The mean nearest-neighbour distance and formation energy of crystals that contain germanium

The table below lists the mean nearest-neighbour distance and formation energy of 8 crystals that contain germanium, all calculated with LDA in VASP.

| crystal | structure | mean nearest-neighbour distance (Å) | formation energy (eV/atom) |
|---|---|---|---|
| GeSb | NiAs type | 2.87 | 0.1327 |
| ScAgGe | P-62m | 2.65 | -0.6607 |
| Cu3Ge | P6_3/mmc | 2.54 | -0.0263 |
| PdPt5Ge3 | Amm2 | 2.48 | -0.4033 |
| Mn3Pd3SiGe2 | P-62m | 2.46 | -0.2503 |
| NiIrSiGe | Pmn2_1 | 2.37 | -0.5234 |
| YNbSiGeS8 | I-4m2 | 2.24 | -0.9376 |
| SiGePb2O6 | Cm | 1.87 | -1.7978 |

As a loose trend, the mean nearest-neighbour distance is larger in those crystals whose formation energy is higher. The comparison of Mn3Pd3SiGe2 with ScAgGe goes against the trend. With -0.2503 eV/atom to -0.6607 eV/atom, Mn3Pd3SiGe2 has the higher formation energy, but with 2.46 Å to 2.65 Å, its mean nearest-neighbour distance is the smaller of the two. For mean nearest-neighbour distance, GeSb sits at the upper end of the table with 2.87 Å and SiGePb2O6 at the lower end with 1.87 Å.